Crystals of three elements and their calculated mean nearest-neighbour distance and elastic constant C12

Calculations with SevenNet-0 in SevenNet 0.13.0 supply the mean nearest-neighbour distance and elastic constant C12 of 9 crystals of three elements, and these values make up the table below.

```
crystal	structure	mean nearest-neighbour distance (Å)	C12 (GPa)
LuNiSb	half-Heusler	2.71	70.37
InCo2Ni	I4/mmm	2.62	154.37
Ba2CuSe3	P-6	2.60	39.33
Al4Sb3As	P-43m	2.58	42.32
BaCaF4	R-3m	2.46	56.37
Na5Pb2O6	P-31m	2.19	59.18
MnHgO3	cubic perovskite	2.08	108.76
VCr2N3	P-6m2	2.05	304.85
LiI3O8	P-4	1.88	17.85
```

The highest elastic constant C12 in the table belongs to VCr2N3 (304.85 GPa), the lowest to LiI3O8 (17.85 GPa). No clear tendency links the elastic constant C12 with the mean nearest-neighbour distance in this set of crystals.